Crystals that contain nitrogen compared by densities of states near the Fermi level

This table covers 9 crystals that contain nitrogen. Its columns hold the densities of states near the Fermi level, which we obtain from r2SCAN calculations in GPAW 26.7.0. The calculations start from crystal structures that PBEsol has already relaxed. The formula fixes the mean atomic mass, so no calculation enters it.

```
crystal	structure	DOS within 0.2 eV of the Fermi level (states/eV per atom)	mean atomic mass (u)
V4C3N	Pm-3m	0.56	32
Zn3N2	I4/mmm	0.06	45
Ga2PN	P3m1	0.06	46
V4Fe4N	Imm2	0.94	49
Ga3InAsN3	P3m1	0.11	55
Ga2AsN	P3m1	0.12	57
Ga2SbN	P3m1	0.36	69
GaIn2As2N	Imm2	0.04	77
In2AsN	P-4m2	0.11	80
```

The density of states near the Fermi level is highest for V4Fe4N and lowest for GaIn2As2N: 0.94 states/eV per atom against 0.04 states/eV per atom. Knowing the mean atomic mass of a crystal in this table tells us little about its density of states near the Fermi level. On average, the density of states near the Fermi level is 0.10 states/eV per atom for the 4 crystals that contain arsenic and 0.40 states/eV per atom for the others.